## Calculated formation energy and volume per atom for crystals of space group P2/m

I calculated the formation energy and volume per atom of 11 crystals of space group P2/m with PBEsol in VASP, and the table below lists the results.

| crystal | formation energy (eV/atom) | volume per atom (Å³) |
|---|---|---|
| Al2WMo3 | −0.0187 | 15.165 |
| TaW6Mo | −0.0448 | 15.866 |
| Al6NiCu4Ru | −0.2570 | 13.522 |
| ZnReS4 | −0.3172 | 16.617 |
| Sn3Pb5Se8 | −0.5006 | 27.594 |
| ScGaTl2Se4 | −0.7956 | 24.624 |
| FeCoO2 | −0.8512 | 8.994 |
| TaNb3S8 | −0.9608 | 18.936 |
| ScAlSeS2 | −1.1771 | 21.386 |
| Ti8CN3 | −1.2941 | 12.236 |
| Y4S3O3 | −2.6757 | 18.119 |

Sn3Pb5Se8 has the largest volume per atom in the table, 27.594 Å³, and FeCoO2 the smallest, 8.994 Å³. There is no clear tendency linking the volume per atom to the formation energy among these crystals.